Crystals of four elements: calculated density, volume per atom and maximum atomic spin moment

Listed below are 9 crystals of four elements, each with its density, volume per atom and maximum atomic spin moment as calculated with PBE in VASP.

| crystal | structure | density (g/cm³) | volume per atom (Å³) | max. spin moment of an atom (μB) |
|---|---|---|---|---|
| AlCoRuGe | P4mm | 8.36 | 12.885 | 0.5 |
| Zr2VPd3Si3 | Amm2 | 7.42 | 15.847 | 1.0 |
| ZrMnOsMo | I-4m2 | 11.42 | 15.715 | 1.5 |
| Fe2CuAuP2 | P-4m2 | 8.62 | 13.933 | 1.7 |
| HfTi2Cr2N5 | R3m | 7.67 | 9.706 | 2.3 |
| Nb4CrCN4 | R3m | 7.76 | 10.524 | 2.4 |
| TiNbCrN3 | P3m1 | 6.67 | 9.739 | 2.4 |
| BaCaMn2O6 | P4/mmm | 5.51 | 11.551 | 2.7 |
| Cr4AlCuS8 | F-43m | 3.73 | 17.649 | 2.9 |

Broadly, the maximum atomic spin moment and the density move in opposite directions, with some exceptions. For ZrMnOsMo, the maximum atomic spin moment of 1.5 μB exceeds the 0.5 μB of AlCoRuGe, yet its density is higher, 11.42 g/cm³ against 8.36 g/cm³, contrary to the trend. A further exception is found for Fe2CuAuP2 and Zr2VPd3Si3. Fe2CuAuP2 has the larger maximum atomic spin moment (1.7 μB against 1.0 μB), yet its density of 8.62 g/cm³ is higher than the 7.42 g/cm³ of Zr2VPd3Si3. The 4 crystals that contain chromium have a mean density of 6.46 g/cm³, the others one of 8.27 g/cm³. Between Cr4AlCuS8 and ZrMnOsMo lies the full spread in density, from 3.73 g/cm³ to 11.42 g/cm³.

Volumes from PBE are usually slightly larger than measured ones, which makes the densities slightly too low.